### Calculated values of outward shift of the neighbours and defect formation energy for point defects in crystals that contain titanium

The table collects the calculated outward shift of the neighbours and defect formation energy of 15 point defects in crystals that contain titanium, obtained with SevenNet-0 as implemented in SevenNet.

```
crystal,crystal structure,defect,mean outward shift of neighbours (Å),defect formation energy (eV)
ZrHfTiGeO8,I-4,"Ge vacancy, cell of 59 atoms",0.19,10.93
SrTiO3,P6_3/mmc,"Ti vacancy (site 1 of 2), cell of 29 atoms",0.11,13.23
HfTiO4,C2/m,"Hf-on-Ti antisite, cell of 36 atoms",0.08,-1.35
Hf3Ti2Ga3,P6_3/mcm,"Hf-on-Ti antisite, cell of 32 atoms",0.06,0.31
TiNbPb2O6,P4/mmm,"Pb vacancy, cell of 29 atoms",0.05,-1.64
Ti4AlAsC2,P-6m2,"Al-on-As antisite, cell of 32 atoms",0.05,0.53
Sr2TiNbO6,Fm-3m,"O vacancy, cell of 29 atoms",0.03,5.71
ZrHfTi2Si8,Pm,"Si vacancy (site 8 of 8), cell of 23 atoms",0.02,1.35
TiPd3,Cu3Au type,"Ti-on-Pd antisite, cell of 32 atoms",0.01,-0.87
TiAlRu2,Heusler,"Ru vacancy, cell of 31 atoms",-0.02,1.80
Ti2NbSi2,P4/mbm,"Si vacancy, cell of 29 atoms",-0.02,2.81
Hf3TiO8,I-42m,"O vacancy (4-fold site), cell of 23 atoms",-0.02,5.97
CaTiO3,cubic perovskite,"Ti-on-Ca antisite, cell of 40 atoms",-0.03,4.25
Ti2TaNbRu4,P4/mmm,"Ti-on-Nb antisite, cell of 32 atoms",-0.04,-1.30
Ti6Si2B,P-62m,"B-on-Si antisite, cell of 27 atoms",-0.10,1.32
```

A clear correlation between defect formation energy and outward shift of the neighbours is not found in the present data. A mean defect formation energy of 5.30 eV is obtained for the 7 crystals that contain oxygen, and one of 0.74 eV for the rest. The defects are treated as neutral, and their energies refer to atoms exchanged with the pure elements.